**On the formation energy and maximum atomic spin moment of crystals that contain tellurium**

The following table gathers calculated formation energy and maximum atomic spin moment for 8 crystals that contain tellurium. The calculations were performed in VASP at the PBEsol level. The mean atomic mass depends only on the formula and is therefore not a calculated quantity.

```
crystal     structure  formation energy (eV/atom)  mean atomic mass (u)  max. spin moment of an atom (μB)
MnGaCu2Te4        I-4                      −0.117                    95                             3.814
MnPtTeSe         Pmma                      −0.139                   114                             3.228
Mn2TeSe         P-6m2                      −0.202                    79                             3.779
FeTeO4           Cmmm                      −1.088                    41                             3.746
LaSmSb2Te2       P4mm                      −1.192                   131                             5.319
Nd2TeS2         P-3m1                      −1.797                    96                             2.943
SrMnTeO6         P312                      −1.930                    41                             2.670
Sr2NiTeO6        I4/m                      −1.945                    46                             1.539
```

- At −0.117 eV/atom, the formation energy of MnGaCu2Te4 is the highest in the table, whereas that of Sr2NiTeO6, at −1.945 eV/atom, is the lowest.
- There is a general tendency for the maximum atomic spin moment to be larger in those crystals whose formation energy is higher.
- Compare MnPtTeSe with LaSmSb2Te2: the formation energy is higher for MnPtTeSe (−0.139 eV/atom, against −1.192 eV/atom), whereas the maximum atomic spin moment is smaller (3.228 μB, against 5.319 μB).